## Table of formation energy and density for crystals of three elements

SevenNet-0 calculations in SevenNet 0.13.0 supply the formation energy and density for the 16 crystals of three elements of this table.

```
crystal          structure  formation energy (eV/atom)  density (g/cm³)
ZrHfO4                P2_1                       −3.49            7.751
YNbO4               P4/nbm                       −3.11            5.392
CeGeO4              I4_1/a                       −2.56            6.164
LaAgO2            I4_1/amd                       −2.13            6.860
Ge3SnO8               P2/m                       −1.64            6.162
Nb5MoN6               Cmmm                       −0.83            8.120
Al3Co2Rh             P-3m1                       −0.77            6.736
Ga3AlN4                 Cm                       −0.75            5.301
TiNi2Pt            Heusler                       −0.54           11.411
MgPdTe4             P2_1/c                       −0.43            6.558
Ti2Al3Cu                Cm                       −0.39            4.349
AlCoRh2              P-3m1                       −0.27            9.223
Ga3Sb2P              I-4m2                       −0.19            5.066
ScMn6Sn6            P6/mmm                       −0.15            7.933
Nb6CoRh              P-4m2                       −0.14            8.809
BaInH3    cubic perovskite                       −0.14            5.289
```

The density ranges from 4.349 g/cm³ for Ti2Al3Cu to 11.411 g/cm³ for TiNi2Pt. No clear link between the density and the formation energy appears in these data. A mean density of 8.256 g/cm³ holds for the 3 crystals that contain rhodium, and one of 6.643 g/cm³ for the others. For LaAgO2 and Al3Co2Rh, the density is close, at 6.860 g/cm³ and 6.736 g/cm³. The formation energy, at −2.13 eV/atom and −0.77 eV/atom, is not.